**A look at elastic constant C44, Young's modulus and Debye temperature in crystals that contain silicon**

Here 18 crystals that contain silicon are set side by side by their elastic constant C44, Young's modulus and Debye temperature. Every value was computed with PET-OMAD-S using UPET.

| crystal | structure | C44 (GPa) | Young's modulus (GPa) | elastic Debye temperature (K) |
|---|---|---|---|---|
| Zn2Si | antifluorite | 13 | 27 | 175.1 |
| AlAgSiTe4 | I-4 | 27 | 48 | 202.4 |
| SrSi2 | CdI2 type | 47 | 79 | 348.7 |
| Si3Ge5Sn2 | R3m | 27 | 80 | 292.1 |
| CdSiAs2 | I-42d | 41 | 81 | 286.8 |
| Hf3Si3N8 | P31c | 34 | 106 | 343.6 |
| LaAlSi | I4_1md | 50 | 112 | 356.4 |
| Si3Ge | P-3m1 | 40 | 121 | 470.0 |
| Si9Ge | R3m | 44 | 124 | 522.5 |
| Si2Ge3C | P3m1 | 48 | 129 | 429.7 |
| TiNbSiC | R3m | 41 | 166 | 466.6 |
| BSi2As | I-42d | 95 | 180 | 586.9 |
| Nb2SiAs | P6_3/mmc | 135 | 187 | 414.2 |
| VCoSi | half-Heusler | 103 | 261 | 587.7 |
| Zn4Si3GeN8 | P-4 | 153 | 275 | 688.3 |
| Si3SnC4 | R3m | 116 | 327 | 799.7 |
| VWSi4 | P4/mmm | 171 | 363 | 634.3 |
| Si5CN8 | F-43m | 172 | 451 | 1112.3 |

Broadly speaking, a higher Young's modulus goes hand in hand with a higher Debye temperature in this table. Nb2SiAs and Si9Ge go against the tendency: Nb2SiAs has the higher Young's modulus of the two (187 GPa against 124 GPa), while its Debye temperature is lower (414.2 K against 522.5 K).

Likewise, the Young's modulus of CdSiAs2 is higher than that of SrSi2, 81 GPa against 79 GPa, and still its Debye temperature is lower, with 286.8 K for CdSiAs2 compared with 348.7 K for SrSi2. The 4 crystals in the table that contain carbon have a mean Debye temperature of 702.1 K, compared with 422.1 K for the rest. The highest Debye temperature in the table belongs to Si5CN8, at 1112.3 K, while Zn2Si sits at the other end with 175.1 K.